What follows is a table of volume per atom and density for 21 crystals that contain oxygen, computed with PBEsol in VASP 6.6.1. The mean atomic mass column did not need any calculation, since it comes straight from the chemical formula.

```
crystal            volume per atom (Å³)  mean atomic mass (u)  density (g/cm³)
PbO2 (I4/mmm)                      12.6                 79.73             10.5
PbO (Cccm)                         19.7                111.60              9.4
Pb2O (Pn-3m)                       25.9                143.47              9.2
CoPdO2 (R-3m)                      10.1                 49.34              8.1
HfSiO4 (I4_1/amd)                  10.7                 45.10              7.0
WO3 (P4/nmm)                       13.9                 57.96              6.9
Mg3Cd5O8 (R-3m)                    11.7                 47.68              6.8
GeSn3O8 (Immm)                     11.5                 46.40              6.7
BeCd2O3 (Cmmm)                     12.4                 46.97              6.3
La2Y4O9 (C2/m)                     14.2                 51.83              6.1
Zr2O (Pn-3m)                       18.4                 66.15              6.0
MgZn2O3 (P-3m1)                     9.6                 33.84              5.9
Ga2GeO4 (P4/mmm)                   11.5                 39.44              5.7
Ta3Au2AsO13 (R3m)                  19.9                 64.19              5.4
SrZrO3 (P4/mmm)                    14.3                 45.37              5.3
Ti3RuO8 (Cmmm)                     10.4                 31.06              5.0
TiO (zinc blende)                  12.0                 31.93              4.4
MgO (zinc blende)                  11.9                 20.15              2.8
SiO2 (Ibam)                        12.8                 20.03              2.6
OF2 (Cmmm)                         13.9                 18.00              2.2
CSO (R3m)                          22.5                 20.02              1.5
```

On the whole, the mean atomic mass goes up with the density: where the density is higher, the mean atomic mass is mostly higher too. An example that does not fit is HfSiO4, whose density of 7.0 g/cm³ is higher than the 5.4 g/cm³ of Ta3Au2AsO13, while its mean atomic mass, at 45.10 u, is lower than the 64.19 u of Ta3Au2AsO13.

It may look odd that Ta3Au2AsO13 is less dense than HfSiO4 when its atoms are heavier. The explanation is that they take up more room, 19.9 Å³ per atom against 10.7 Å³. Density is mean atomic mass over volume per atom, so the extra volume more than makes up for the extra mass. A further case is CoPdO2 compared with Zr2O. Its density is higher, 8.1 g/cm³ rather than 6.0 g/cm³, while its mean atomic mass is lower, 49.34 u rather than 66.15 u. Zr2O has the heavier atoms, yet it is the less dense of the two. That is because its volume per atom is larger: 18.4 Å³ for Zr2O compared with 10.1 Å³ for CoPdO2. Since density is mean atomic mass divided by volume per atom, this is enough to account for it. If you separate out the 3 crystals that contain lead, their mean density is 9.7 g/cm³, compared with 5.3 g/cm³ for the rest. PbO2 has the highest density in the table, at 10.5 g/cm³. The lowest density belongs to CSO, at 1.5 g/cm³.